Calculated values of the defect formation energy and gap between filled and empty levels are reported for 8 sulfur vacancies. GPAW 26.7.0 was used throughout, with PBEsol as the method.

| crystal | crystal structure | defect | defect formation energy (eV) | gap between filled and empty levels (eV) |
|---|---|---|---|---|
| Mg8SeS7 | P3m1 | S vacancy (site 1 of 7), cell of 47 atoms | 4.2 | 2.0 |
| CdZnS2 | R3m | S vacancy (next to 3 Cd and 1 Zn), cell of 27 atoms | 2.0 | 1.9 |
| Zn6SeS5 | P3m1 | S vacancy (site 2 of 5), cell of 35 atoms | 3.7 | 1.5 |
| CdHgSeS | Pmm2 | S vacancy, cell of 31 atoms | 1.9 | 0.9 |
| SnPb3S4 | Cmmm | S vacancy (next to 5 Pb and 1 Sn), cell of 31 atoms | 2.0 | 0.0 |
| HfS2 | – | S vacancy, sheet, cell of 35 atoms | −0.2 | 0.0 |
| ZrHfS4 | – | S vacancy (next to 2 Hf and 1 Zr), sheet, cell of 35 atoms | 3.1 | 0.0 |
| TeSO6 | R-3 | S vacancy, cell of 31 atoms | 10.8 | 0.0 |

No consistent trend linking the gap between filled and empty levels to the defect formation energy can be identified from the values listed.

The defects are considered in the neutral state, with energies given for exchange of atoms with the pure elements.